Table of Young's modulus, longitudinal speed of sound and Debye temperature for crystals that contain chlorine

Listed below are 15 crystals that contain chlorine together with their Young's modulus, longitudinal speed of sound and Debye temperature. All values were calculated with PBE using SIESTA.

| crystal | Young's modulus (GPa) | longitudinal speed of sound (km/s) | elastic Debye temperature (K) |
|---|---|---|---|
| CsK3Cl4 (Pm-3m) | 21.5 | 3.463 | 194.16 |
| Cs2PtCl6 (Fm-3m) | 22.5 | 2.629 | 155.58 |
| SrCdPCl (Pmm2) | 39.9 | 3.745 | 212.39 |
| CaCdPCl (Pmm2) | 62.8 | 4.559 | 292.69 |
| Tl3Br2Cl (P-6m2) | 15.3 | 2.036 | 97.59 |
| LiCl (rock salt) | 56.4 | 5.588 | 430.49 |
| Cs4I3Cl (Im-3m) | 20.7 | 2.444 | 126.90 |
| Cs3KCl4 (Pm-3m) | 20.9 | 3.033 | 160.87 |
| BaCl2 (fluorite) | 32.8 | 3.751 | 196.06 |
| Mg4As2BrCl (P2/m) | 53.8 | 4.762 | 292.87 |
| Cu4Br3Cl (Pm-3m) | 29.3 | 3.400 | 170.25 |
| ZrTaCl6 (Fm-3m) | 68.4 | 5.221 | 298.53 |
| Li3Cu2Cl5 (C2/m) | 19.2 | 3.156 | 201.89 |
| Li2Cu2AgCl5 (C2/m) | 17.3 | 2.861 | 168.45 |
| Cs4ICl3 (Im-3m) | 22.9 | 2.713 | 144.56 |

Crystals with a higher Debye temperature tend to have a higher longitudinal speed of sound as well. Li3Cu2Cl5 and CsK3Cl4 go against this. Although the Debye temperature of Li3Cu2Cl5 (201.89 K) is higher than that of CsK3Cl4 (194.16 K), a lower longitudinal speed of sound is obtained for Li3Cu2Cl5: 3.156 km/s against 3.463 km/s. Of all crystals in the table, Tl3Br2Cl has the lowest Debye temperature (97.59 K) and LiCl the highest (430.49 K).

Calculations of this kind do not show whether all of these crystals can be made. Some of them exist only on paper.